## Films with (110) faces and their band gap, electron affinity and ionisation energy

Below are 8 films with (110) faces. For each, the band gap, electron affinity and ionisation energy are given. The values come from HSE06 calculations in Quantum ESPRESSO. Before these calculations, the structures were relaxed with r2SCAN.

| crystal | crystal structure | film | band gap (eV) | electron affinity (eV) | ionisation energy (eV) |
|---|---|---|---|---|---|
| LiCl(110) | rock salt | 9.0 Å | 6.1 | 1.4 | 7.505 |
| SrH2(110) | fluorite | 8.3 Å | 2.6 | 1.4 | 3.986 |
| NaHS(110) | P2_1/m | 8.7 Å | 4.2 | 1.5 | 5.733 |
| Ba2S3(110) | I4_1md | 6.2 Å | 2.7 | 1.9 | 4.554 |
| NbN(110) | I4_1md | 7.1 Å | 0.5 | 2.3 | 2.871 |
| Si(110) | Ia-3 | 9.3 Å, H-capped | 1.2 | 3.7 | 4.897 |
| LaVO4(110) | I4_1/amd | 10.5 Å | 4.4 | 3.8 | 8.174 |
| BP(110) | zinc blende | 6.4 Å | 1.4 | 4.9 | 6.299 |

The band gap is largest for LiCl(110), 6.1 eV, and smallest for NbN(110), 0.5 eV. There is a positive tendency. Where the band gap is larger, the ionisation energy is mostly higher too. An exception: SrH2(110) has a larger band gap than Si(110) (2.6 eV against 1.2 eV). Its ionisation energy is lower all the same (3.986 eV against 4.897 eV).